The table holds calculated density of states near the Fermi level and mean nearest-neighbour distance for 9 crystals that contain selenium. All runs used optB88-vdW in SIESTA 5.4.2.

| crystal | structure | DOS within 0.2 eV of the Fermi level (states/eV per atom) | mean nearest-neighbour distance (Å) |
|---|---|---|---|
| Zr2Te2SeS | P3m1 | 0.17 | 2.734 |
| GaAgTeSe | R3m | 0.73 | 2.612 |
| Zn4Se3S | Pm-3m | 0.21 | 2.668 |
| GaAuTeSe | R3m | 0.72 | 2.576 |
| Ni2SeSO | P-6m2 | 0.79 | 2.234 |
| TaSe2 | CdI2 type | 0.59 | 2.628 |
| NbMoTeSe3 | P3m1 | 0.58 | 2.639 |
| GaInTeSe2 | Cm | 0.21 | 2.697 |
| ScSe | NiAs type | 0.67 | 2.761 |

Of all entries, Ni2SeSO shows the highest density of states near the Fermi level, 0.79 states/eV per atom. At the other end is Zr2Te2SeS, with 0.17 states/eV per atom. The density of states near the Fermi level and the mean nearest-neighbour distance tend to move in opposite directions in this table. Compare ScSe with Zn4Se3S: ScSe has the higher density of states near the Fermi level (0.67 states/eV per atom versus 0.21 states/eV per atom), but a mean nearest-neighbour distance (2.761 Å) that is larger than that of Zn4Se3S (2.668 Å).